We ran PBE in GPAW on 7 crystals of space group P2/m that contain nitrogen. What came out is the density of states near the Fermi level, lattice parameter b and volume per atom you see in the table.

```json
[
  {"crystal": "HfTi2NbN4", "DOS within 0.2 eV of the Fermi level (states/eV per atom)": 0.44, "b (Å)": 3.09, "volume per atom (Å³)": 10.5},
  {"crystal": "HfTi2TaN4", "DOS within 0.2 eV of the Fermi level (states/eV per atom)": 0.43, "b (Å)": 3.09, "volume per atom (Å³)": 10.5},
  {"crystal": "HfWMo2N4", "DOS within 0.2 eV of the Fermi level (states/eV per atom)": 0.45, "b (Å)": 2.92, "volume per atom (Å³)": 10.5},
  {"crystal": "ZrHfTi2N4", "DOS within 0.2 eV of the Fermi level (states/eV per atom)": 0.41, "b (Å)": 3.14, "volume per atom (Å³)": 10.8},
  {"crystal": "HfTi2VN4", "DOS within 0.2 eV of the Fermi level (states/eV per atom)": 0.43, "b (Å)": 3.07, "volume per atom (Å³)": 10.1},
  {"crystal": "Ti2TaNbN4", "DOS within 0.2 eV of the Fermi level (states/eV per atom)": 0.44, "b (Å)": 3.05, "volume per atom (Å³)": 10.2},
  {"crystal": "ZrHf2NbN4", "DOS within 0.2 eV of the Fermi level (states/eV per atom)": 0.37, "b (Å)": 3.19, "volume per atom (Å³)": 11.6}
]
```

For the lattice parameter b, the two ends are ZrHf2NbN4 at 3.19 Å and HfWMo2N4 at 2.92 Å. The lattice parameter b and the density of states near the Fermi level mostly pull in opposite directions. The crystals with the larger lattice parameter b tend to have the lower density of states near the Fermi level. But look at HfTi2NbN4 and HfTi2VN4. HfTi2NbN4 has the larger lattice parameter b, 3.09 Å against 3.07 Å. Yet its density of states near the Fermi level is higher: 0.44 states/eV per atom against 0.43 states/eV per atom.